**Computed net spin moments per atom for crystals that contain cobalt**

This report covers 9 crystals that contain cobalt. Their net spin moments per atom were obtained from WC calculations carried out in SIESTA and are given in the following table. The structures used here were relaxed beforehand with r2SCAN. The mean atomic mass is included for reference. It is obtained from the formula and does not depend on the calculations.

| crystal | structure | mean atomic mass (u) | net moment per atom (μB) |
|---|---|---|---|
| Al4Co2Ni | Cm | 40.64 | 0.1 |
| Mn2AlCo | F-43m | 48.95 | 1.9 |
| Li4Co3OF8 | Cm | 23.28 | 0.6 |
| MnAlCo2 | Heusler | 49.95 | 1.0 |
| LiCoF4 | P2_1/c | 23.64 | 0.7 |
| MnAlCo2 | Pm-3m | 49.95 | 1.0 |
| FeCoNiPt | P4mm | 92.14 | 1.5 |
| Al4Co2Pt | Cm | 60.12 | 0.1 |
| Ba3Ta2CoO9 | P-3m1 | 65.12 | 0.2 |

Within this set of crystals, the mean atomic mass gives no reliable indication of the net spin moment per atom. Averaged over the 3 crystals that contain manganese, the net spin moment per atom is 1.3 μB. For the remaining crystals the mean is 0.5 μB.